The density, mean nearest-neighbour distance and band gap of 8 crystals of space group I-4m2 that contain phosphorus are given in the table. All of them were obtained from calculations with PBE in CP2K 2026.2.

| crystal | density (g/cm³) | mean nearest-neighbour distance (Å) | band gap (eV) |
|---|---|---|---|
| AlGa2P3 | 3.426 | 2.3846 | 1.7 |
| Al2GaAsP2 | 3.309 | 2.4069 | 1.6 |
| Ga3AsP2 | 4.368 | 2.4119 | 0.9 |
| Ga2InP3 | 4.221 | 2.4308 | 0.9 |
| Al2GaP2N | 3.283 | 2.1820 | 0.4 |
| GaIn2As2P | 4.969 | 2.5572 | 0.0 |
| In3AsP2 | 4.813 | 2.6097 | 0.0 |
| In5SbAs2P2 | 5.055 | 2.6622 | 0.0 |

As a rough guide, the crystals whose mean nearest-neighbour distance is larger are mostly the ones whose band gap is smaller. An example that does not fit is Al2GaAsP2, whose mean nearest-neighbour distance of 2.4069 Å is larger than the 2.1820 Å of Al2GaP2N, while its band gap, at 1.6 eV, is larger than the 0.4 eV of Al2GaP2N.

Although Al2GaAsP2 and Ga3AsP2 hardly differ in mean nearest-neighbour distance (2.4069 Å, 2.4119 Å), they differ clearly in band gap (1.6 eV, 0.9 eV). The 4 crystals that contain indium have a mean band gap of 0.2 eV, the others one of 1.1 eV. With PBE, calculated band gaps are usually smaller than measured ones.